### Nitrogen-doped crystals that contain oxygen: calculated density of states near the Fermi level and substitution energy

Calculations with PBE in Quantum ESPRESSO yielded the density of states near the Fermi level and substitution energy of 6 nitrogen-doped crystals that contain oxygen, which are listed below.

```
crystal    crystal structure                                                            defect  DOS within 0.4 eV of the Fermi level (states/eV per atom)  substitution energy (eV)
Zr3O                    R-3c                                         N-doped, cell of 32 atoms                                                       0.63                      1.73
BaTi2As2O             P4/mmm                                         N-doped, cell of 24 atoms                                                       0.59                      2.24
IrO2                P4_2/mnm                                         N-doped, cell of 24 atoms                                                       0.46                      1.75
Sr2CuO4               I4/mmm                                         N-doped, cell of 35 atoms                                                       0.46                      4.47
RuWO4                   Cmmm  N-doped, −2% biaxial strain in the (010) plane, cell of 24 atoms                                                       0.44                      2.39
TiV3O8                  Cmmm                                         N-doped, cell of 24 atoms                                                       0.36                      2.94
```

Of all entries, N-doped Zr3O shows the highest density of states near the Fermi level, 0.63 states/eV per atom, and N-doped TiV3O8 the lowest, 0.36 states/eV per atom. In general, a higher density of states near the Fermi level is accompanied by a lower substitution energy. One departure from the trend involves N-doped Sr2CuO4 and N-doped RuWO4: N-doped Sr2CuO4 has the higher density of states near the Fermi level of the two (0.46 states/eV per atom versus 0.44 states/eV per atom) but the higher substitution energy (4.47 eV versus 2.39 eV). The energies of the neutral defects studied here correspond to the exchange of atoms with the pure elements.